**Films with (11-20) faces: surface energy and mean nearest-neighbour distance**

The table below lists the surface energy and mean nearest-neighbour distance of 20 films with (11-20) faces, calculated with MACE-MPA-0 in MACE.

| crystal | crystal structure | film | surface energy (J/m²) | mean nearest-neighbour distance (Å) |
|---|---|---|---|---|
| ErTlTeSe(11-20) | R3m | 4.3 Å | 0.319 | 2.9179 |
| CoAgAs4(11-20) | R-3m | 4.2 Å | 0.362 | 2.4097 |
| Ga4SbAsP2(11-20) | R3m | 4.1 Å | 0.475 | 2.3830 |
| Ga5SbAs2P2(11-20) | R3m | 4.1 Å | 0.485 | 2.3934 |
| CdCu2Sn(11-20) | P-6m2 | 6.3 Å | 0.676 | 2.5904 |
| GaBiO3(11-20) | R3c | 11.0 Å | 0.728 | 1.9543 |
| PtTeSe(11-20) | P3m1 | 7.8 Å | 0.737 | 2.5261 |
| NiAs(11-20) | NiAs type | 3.6 Å | 0.740 | 2.3379 |
| CoPdO2(11-20) | R-3m | 8.6 Å | 0.923 | 1.9270 |
| Mg2ZnCdO4(11-20) | P3m1 | 8.4 Å | 0.951 | 1.9818 |
| CoCuSi4(11-20) | R-3m | 5.8 Å | 1.015 | 2.3298 |
| ThLuAl6(11-20) | P-6m2 | 6.3 Å | 1.106 | 2.8367 |
| Al2Ni(11-20) | P-3m1 | 5.6 Å | 1.291 | 2.3831 |
| ScNb(11-20) | WC type | 7.7 Å | 1.326 | 2.8675 |
| Nb4CS2N(11-20) | P-3m1 | 5.0 Å | 1.544 | 2.2257 |
| TiAl(11-20) | WC type | 7.1 Å | 1.550 | 2.7525 |
| TaNbAsP(11-20) | P3m1 | 5.1 Å | 1.742 | 2.5498 |
| Nb2CN(11-20) | R-3m | 9.4 Å | 2.081 | 2.1346 |
| VN(11-20) | WC type | 8.1 Å | 2.122 | 1.9843 |
| ZrTiVN3(11-20) | P3m1 | 4.6 Å | 2.209 | 2.0354 |

Sorting the crystals by surface energy did not bring the mean nearest-neighbour distance into any clear order. At the top of the range for mean nearest-neighbour distance was ErTlTeSe(11-20) with 2.9179 Å. At the bottom was CoPdO2(11-20) with 1.9270 Å.